# Point defects in crystals that contain copper and their change in volume per atom, distance to the site's neighbours and maximum atomic spin moment

The unnamed code was used with r2SCAN+D3(BJ)-ATM for all entries. The table holds change in volume per atom, distance to the site's neighbours and maximum atomic spin moment. It covers 10 point defects in crystals that contain copper.

| crystal | crystal structure | defect | change in volume (%) | mean distance to neighbours (Å) | max. spin moment of an atom (μB) |
|---|---|---|---|---|---|
| Cu2AgPS4 | Pmn2_1 | Br-doped, cell of 32 atoms | 2.840 | 2.633 | 0.19 |
| Cu2ZnSnSe4 | I-4 | W-doped, cell of 40 atoms | −0.965 | 2.435 | 1.24 |
| CuInS2 | I-42d | Nb-doped, cell of 32 atoms | −0.570 | 2.418 | 1.21 |
| CdCu2GeS4 | Pmn2_1 | Br-doped, cell of 32 atoms | 2.392 | 2.650 | 0.21 |
| InCuSe2 | I-42d | Rh-doped, cell of 32 atoms | 0.905 | 2.463 | 1.24 |
| Cu4O3 | I4_1/amd | P-doped, cell of 28 atoms | 4.781 | 2.104 | 0.55 |
| CsCuC2 | P4_2/mmc | P-doped, cell of 32 atoms | 0.532 | 1.626 | 0.26 |
| VCu3S4 | P-43m | Mo-doped, cell of 32 atoms | 0.945 | 2.278 | 0.44 |
| CuPN2 | I-42d | Sn-doped, cell of 40 atoms | 3.710 | 2.001 | 0.11 |
| CuBC4N4 | P-43m | Cd-doped, cell of 40 atoms | 4.060 | 2.157 | 0.03 |

The maximum atomic spin moment tends to go against the change in volume per atom. Crystals whose change in volume per atom is larger mostly have a maximum atomic spin moment that is smaller. P-doped Cu4O3 and Br-doped Cu2AgPS4 break this trend. P-doped Cu4O3 has the larger change in volume per atom of the two, 4.781 % against 2.840 %. Yet its maximum atomic spin moment is larger: 0.55 μB against 0.19 μB.